We look at 11 crystals of space group Pm in this table. The effective electron mass, formation energy, mean nearest-neighbour distance and density were calculated with PBEsol, using VASP.

```
crystal         electron mass (mₑ)  formation energy (eV/atom)  mean nearest-neighbour distance (Å)  density (g/cm³)
Cs5RbAu2Ge8                   1.01                       −0.29                                 2.93             5.17
Zn3PbTe2Se2                   0.34                       −0.39                                 2.57             6.03
Al2GaIn3As4P2                 0.05                       −0.29                                 2.47             4.69
Al3Ga2In3As6P2                0.06                       −0.32                                 2.45             4.65
Al3InAs3P                     0.28                       −0.38                                 2.44             4.00
MgZn2CdS4                     0.18                       −0.90                                 2.36             3.85
Al4SeS3                       0.94                       −0.75                                 2.32             2.50
Rb2TaNbO6                     0.53                       −2.63                                 2.10             6.78
YAl2Ga4InN8                   0.19                       −0.79                                 1.94             5.45
SiGe5N8                       0.29                       −0.38                                 1.81             4.96
Cd2SeSO6                      0.99                       −1.13                                 1.76             5.48
```

Compare the formation energy with the mean nearest-neighbour distance. On the whole, a higher formation energy comes with a larger mean nearest-neighbour distance. Take SiGe5N8 and MgZn2CdS4. The formation energy of SiGe5N8 is higher, −0.38 eV/atom against −0.90 eV/atom. But its mean nearest-neighbour distance is smaller, 1.81 Å against 2.36 Å. Al3Ga2In3As6P2 and Zn3PbTe2Se2 are another exception. Al3Ga2In3As6P2 has the higher formation energy (−0.32 eV/atom against −0.39 eV/atom). Yet its mean nearest-neighbour distance is smaller: 2.45 Å against 2.57 Å.